Calculated Poisson's ratio, mean nearest-neighbour distance, maximum zone-centre phonon frequency without LO shift and shear modulus for crystals of four elements

Here we turn to 11 crystals of four elements. Their Poisson's ratio, mean nearest-neighbour distance, maximum zone-centre phonon frequency without LO shift and shear modulus, as calculated with PET-OMat-S+D3(BJ) in UPET, are listed in the table that follows.

```
crystal      structure  Poisson's ratio  mean nearest-neighbour distance (Å)  max. phonon at Γ, no LO shift (cm⁻¹)  shear modulus (GPa)
Ti2TaVO8            Cm           0.3457                                 1.88                                   874                60.43
Sc6AlInN8         Pmmm           0.2168                                 2.17                                   668               142.42
W2MoSeS5            Cm           0.2330                                 2.41                                   433                36.45
HfSn3Se4S4          Pm           0.2648                                 2.62                                   310                18.23
Ag2BiAsS4         C2/m           0.3529                                 2.66                                   273                23.95
GaIn5Te2Se4         Cm           0.2625                                 2.67                                   244                14.80
Sb2S2IBr        Pmn2_1           0.2771                                 2.68                                   314                11.57
Sb2TeSeS          C2/m           0.2779                                 2.83                                   215                15.99
BiSb3Te3S3          Cm           0.2802                                 2.85                                   227                17.51
Sb4Te3Se2S          Cm           0.2714                                 2.88                                   211                18.51
BiSb3Te3Se3         Pm           0.2675                                 2.93                                   179                19.54
```

The maximum zone-centre phonon frequency without LO shift ranges from 179 cm⁻¹ for BiSb3Te3Se3 up to 874 cm⁻¹ for Ti2TaVO8. On the whole, crystals with a higher maximum zone-centre phonon frequency without LO shift tend to have a smaller mean nearest-neighbour distance, although the trend is not without exceptions. Sb2S2IBr is one case that doesn't fit. Its maximum zone-centre phonon frequency without LO shift of 314 cm⁻¹ is higher than the 273 cm⁻¹ of Ag2BiAsS4. Its mean nearest-neighbour distance of 2.68 Å is larger than the 2.66 Å of Ag2BiAsS4.